The following 8 crystals of four elements were calculated with SevenNet-0 in SevenNet 0.13.0, and the table reports their formation energy and Poisson's ratio.

\begin{tabular}{lrr}
\hline
crystal & formation energy (eV/atom) & Poisson's ratio \\
\hline
Sr2ZrPbO6 (C2/m) & -2.50 & 0.2983 \\
In8Cu2AgAu (P422) & -0.04 & 0.4684 \\
BaCaHf2O6 (Fm-3m) & -3.35 & 0.2545 \\
TaCo5IrMo (Amm2) & -0.22 & 0.3999 \\
K2ZnCdF6 (P4/mmm) & -2.47 & 0.3204 \\
HfCo2Si4Ge (Pm) & -0.35 & 0.3682 \\
InAuTeSe (R3m) & -0.28 & 0.3702 \\
Zr2HfTi3N6 (P3m1) & -1.73 & 0.3197 \\
\hline
\end{tabular}

The Poisson's ratio is highest for In8Cu2AgAu and lowest for BaCaHf2O6, with values of 0.4684 and 0.2545 respectively. Crystals with a higher formation energy tend to have a higher Poisson's ratio as well, although the trend is not without exceptions.

A case that does not fit is the comparison of Zr2HfTi3N6 (formation energy -1.73 eV/atom, Poisson's ratio 0.3197) with K2ZnCdF6 (formation energy -2.47 eV/atom, Poisson's ratio 0.3204), where the higher formation energy is accompanied by a lower Poisson's ratio. A mean Poisson's ratio of 0.3141 is found for the 3 crystals that contain hafnium, against 0.3714 for all other entries.